# Calculated gap between filled and empty levels and maximum atomic spin moment of point defects in crystals that contain oxygen

All values in the table are calculated. They cover the gap between filled and empty levels and maximum atomic spin moment of 7 point defects in crystals that contain oxygen and come from optB88-vdW runs in VASP 6.6.1. All structures were relaxed with HSE06 before these calculations.

| crystal | crystal structure | defect | gap between filled and empty levels (eV) | max. spin moment of an atom (μB) |
|---|---|---|---|---|
| Al4CO4 | Cmc2_1 | 12.5% Pb | 0.408 | 0.267 |
| SiO2 | I-42d | 12.5% Bi | 0.372 | 0.152 |
| MgO2 | Pa-3 | Bi-doped, cell of 48 atoms | 1.176 | 0.388 |
| LiH3C3N3ClO3 | R3m | S-doped, cell of 56 atoms | 0.365 | 0.506 |
| GeO2 | P3_121 | Bi-doped, cell of 27 atoms | 0.152 | 0.209 |
| MgAl2O4 | Cmcm | Zn-doped, cell of 70 atoms | 0.118 | 0.345 |
| KZn2BBr2O3 | R32 | As-doped, cell of 36 atoms | 0.562 | 0.313 |

The maximum atomic spin moment and the gap between filled and empty levels do not appear to be related here in any clear way.